# Calculated values of outward shift of the neighbours and maximum shift of a host atom across point defects in crystals that contain arsenic

For 9 point defects in crystals that contain arsenic, we calculated the outward shift of the neighbours and maximum shift of a host atom with r2SCAN+D4, using the unnamed code, and the results are collected in the table below.

```
crystal         crystal structure                                                      defect  mean outward shift of neighbours (Å)  max. shift of a host atom (Å)
RbAsF6                        R-3                                 F vacancy, cell of 23 atoms                                −0.052                          0.189
Ga4In3As2P5                    Cm                   P vacancy (site 3 of 5), cell of 27 atoms                                −0.192                          0.474
Al2GaAs2P                    P3m1  As-on-Al antisite (next to 3 As and 1 P), cell of 24 atoms                                 0.132                          0.151
InAs                  zinc blende                         In-on-As antisite, cell of 32 atoms                                 0.099                          0.099
MgZn2As2P4                  P-42m                         As-on-Mg antisite, cell of 36 atoms                                 0.003                          0.263
Ga5As4P                      Imm2           Ga-on-As antisite (site 1 of 2), cell of 30 atoms                                −0.020                          0.063
AlGa3AsN3                    P3m1                   N vacancy (site 3 of 6), cell of 47 atoms                                −0.073                          0.235
AlGa2InBiSbAs2                 Pm                                Sb vacancy, cell of 31 atoms                                −0.281                          1.413
Ca2AsH                     P4/mmm                                 H vacancy, cell of 31 atoms                                 0.035                          0.035
```

The maximum shift of a host atom ranges from 0.035 Å for the H vacancy in Ca2AsH up to 1.413 Å for the Sb vacancy in AlGa2InBiSbAs2. As a rule, though not without exceptions, a larger outward shift of the neighbours goes along with a smaller maximum shift of a host atom in this set. The trend does not hold for the As-on-Al antisite in Al2GaAs2P and the Ga-on-As antisite in Ga5As4P. Although the outward shift of the neighbours of the As-on-Al antisite in Al2GaAs2P, 0.132 Å, is larger than that of the Ga-on-As antisite in Ga5As4P, −0.020 Å, its maximum shift of a host atom is larger, at 0.151 Å against 0.063 Å. The mean maximum shift of a host atom is 0.662 Å among the 3 crystals that contain indium and 0.156 Å among the rest.